Computed mean nearest-neighbour distance, electron affinity, surface energy and band gap across films with (001) faces

Here are calculated values for 8 films with (001) faces, covering mean nearest-neighbour distance, electron affinity, surface energy and band gap, obtained with PBEsol using the unnamed code.

| crystal | crystal structure | film | mean nearest-neighbour distance (Å) | electron affinity (eV) | surface energy (J/m²) | band gap (eV) |
|---|---|---|---|---|---|---|
| SiO2(001) | P4_12_12 | 10.6 Å | 1.594 | 4.35 | 2.0 | 3.73 |
| GeO2(001) | P4_12_12 | 14.4 Å | 1.734 | 5.96 | 1.5 | 2.11 |
| Al2Ga2SiO8(001) | C2/m | 14.9 Å | 1.783 | 4.87 | 1.6 | 1.75 |
| Ga2O3(001) | C2/m | 16.9 Å | 1.853 | 5.72 | 1.2 | 1.10 |
| GaInO3(001) | C2/m | 17.7 Å | 1.897 | 5.92 | 1.5 | 0.60 |
| TiO2(001) | I4_1/amd | 7.2 Å | 1.924 | 4.69 | 1.2 | 1.57 |
| ZnSnO3(001) | C2/m | 5.9 Å | 1.930 | 5.67 | 0.7 | 1.96 |
| TaInSe2S2(001) | P2_1/c | 12.7 Å | 2.474 | 5.57 | 0.2 | 0.25 |

On the whole, a larger mean nearest-neighbour distance goes along with a smaller band gap in this set. One pair that goes against the trend is ZnSnO3(001) and Ga2O3(001). The mean nearest-neighbour distance is 1.930 Å for ZnSnO3(001) and 1.853 Å for Ga2O3(001), while the band gap is 1.96 eV and 1.10 eV, so the band gap of ZnSnO3(001) is larger despite its larger mean nearest-neighbour distance. Looking at the band gap, the extremes are SiO2(001) at 3.73 eV and TaInSe2S2(001) at 0.25 eV.